For 10 films that contain nitrogen, we calculated the work function and mean nearest-neighbour distance. The calculations used PBEsol and were carried out in the unnamed code.

| crystal | crystal structure | film | work function (eV) | mean nearest-neighbour distance (Å) |
|---|---|---|---|---|
| Ga5P3N2(110) | – | 10 Å, N at the surface | 4.942 | 2.13 |
| Ti3Mo3As2N4(10-10) | – | 7 Å, As at the surface | 4.897 | 2.17 |
| MoN(11-20) | P6_3/mmc | 4.2 Å | 4.101 | 2.06 |
| WN2(11-20) | P-6m2 | 5.8 Å | 3.860 | 1.58 |
| ZrHfN(100) | Pmn2_1 | 4.9 Å | 3.490 | 2.11 |
| Sc2InN3(10-10) | P-3m1 | 5.6 Å | 2.956 | 2.02 |
| HfVN2(11-20) | P-6m2 | 7.1 Å | 2.921 | 1.99 |
| Hf4N3(100) | I4/mmm | 11.2 Å | 2.858 | 2.19 |
| ZrTiN2(110) | P4/mmm | 11.0 Å | 2.546 | 2.15 |
| ZrTi2N2O(110) | I4mm | 10.9 Å | 2.465 | 2.09 |

Ga5P3N2(110) has the largest work function in the table. The smallest belongs to ZrTi2N2O(110). Knowing the work function of a crystal here says little about its mean nearest-neighbour distance.